For 8 point defects in crystals that contain cobalt, the outward shift of the neighbours and maximum shift of a host atom were calculated with MACE-MPA-0 in MACE. The results are given below.

| crystal | crystal structure | defect | mean outward shift of neighbours (Å) | max. shift of a host atom (Å) |
|---|---|---|---|---|
| Fe2Co3 | I4/mmm | Fe-on-Co antisite (14-fold site), cell of 25 atoms | 0.003 | 0.0 |
| HfCo4Mo | F-43m | Co-on-Mo antisite, cell of 24 atoms | -0.004 | 0.1 |
| Co2Ni2SiGe | Pm | Co-on-Ge antisite (next to 6 Co and 4 Ni), cell of 24 atoms | -0.017 | 0.1 |
| Co2Cu | I4/mmm | Cu vacancy, cell of 26 atoms | -0.021 | 0.1 |
| Al2CoNi | P4/mmm | Ni vacancy, cell of 31 atoms | -0.051 | 0.1 |
| Al2CoNi3 | P4mm | Ni vacancy (site 2 of 3), cell of 23 atoms | -0.122 | 0.2 |
| FeCo2Si | Heusler | Co vacancy, cell of 31 atoms | -0.130 | 0.2 |
| Mn2CoSi | F-43m | Co vacancy, cell of 31 atoms | -0.144 | 0.3 |

There is an inverse tendency: where the maximum shift of a host atom is larger, the outward shift of the neighbours is usually smaller. The Fe-on-Co antisite in Fe2Co3 shows the largest outward shift of the neighbours in the table (0.003 Å). The smallest outward shift of the neighbours belongs to the Co vacancy in Mn2CoSi (-0.144 Å).